Calculations with HSE06 in VASP 6.6.1 give the minimum direct gaps shown here. The set holds 13 crystals that contain lithium. All structures come from an earlier relaxation with PBEsol. Unlike the other values, the mean atomic mass is not computed. It is read off the formula.

```
crystal	mean atomic mass (u)	minimum direct gap (eV)
LiMgBi (half-Heusler)	80	1.09
Li2HgSnSe3S (Cm)	75	1.88
Cs2LiInCl4 (P4mm)	66	4.18
CaLiGaAs2 (P3m1)	53	0.20
LiBiO3 (R-3c)	53	1.76
LiInW2O8 (P2)	51	4.60
KLiSe2 (P6_3/mmc)	51	1.24
Li2InRhO4 (P-3m1)	37	2.07
Li2PtH4 (I4/mmm)	30	3.28
K2Li8TaNbO10 (P1)	26	5.71
KLi2AsO4 (I-42m)	24	6.37
K2Li8NbSbO10 (P1)	23	5.38
LiPN2 (I-42d)	16	6.00
```

Compare the two ends. KLi2AsO4 shows the largest minimum direct gap, 6.37 eV. CaLiGaAs2 shows the smallest minimum direct gap, 0.20 eV. In most cases, the mean atomic mass is lower when the minimum direct gap is larger. This is a tendency, not a law. Not every crystal fits. Cs2LiInCl4 has a larger minimum direct gap than KLiSe2 (4.18 eV against 1.24 eV), but a higher mean atomic mass (66 u against 51 u). Split the table in two. The 4 crystals that contain potassium average 4.67 eV in minimum direct gap, the others 2.78 eV.